Below you'll find 9 crystals of three elements with their minimum optical phonon frequency, maximum zone-centre phonon frequency without LO shift and density of states near the Fermi level. These are calculated values. The method was LDA, run in VASP 6.6.1.

```
crystal	min. optical phonon at Γ (cm⁻¹)	max. phonon at Γ, no LO shift (cm⁻¹)	DOS within 0.2 eV of the Fermi level (states/eV per atom)
WMoSi4 (Cmmm)	179	452.49	0.08
Ru2WMo (P4/mmm)	124	220.65	0.99
Ta2WN3 (R32)	178	585.04	0.34
AlPbTe3 (P-31m)	-35	257.01	0.62
Zr3Ti3Hg2 (R32)	87	292.62	0.72
TiCo2Ir (P4/mmm)	168	275.22	1.06
GaCuS2 (P4/mmm)	68	328.81	0.35
NbAlOs2 (Heusler)	191	308.62	0.11
ScHgPd2 (Heusler)	110	200.79	0.60
```

The density of states near the Fermi level of TiCo2Ir is the highest here, 1.06 states/eV per atom. The density of states near the Fermi level of WMoSi4 is the lowest, 0.08 states/eV per atom. Crystals with a higher maximum zone-centre phonon frequency without LO shift mostly have a lower density of states near the Fermi level. It is a tendency, not a strict rule. TiCo2Ir is one case that doesn't fit. Its maximum zone-centre phonon frequency without LO shift of 275.22 cm⁻¹ is higher than the 200.79 cm⁻¹ of ScHgPd2. Its density of states near the Fermi level of 1.06 states/eV per atom is higher than the 0.60 states/eV per atom of ScHgPd2. In the phonon table, a negative frequency stands for an imaginary one. An imaginary frequency means that the structure is not stable in this form.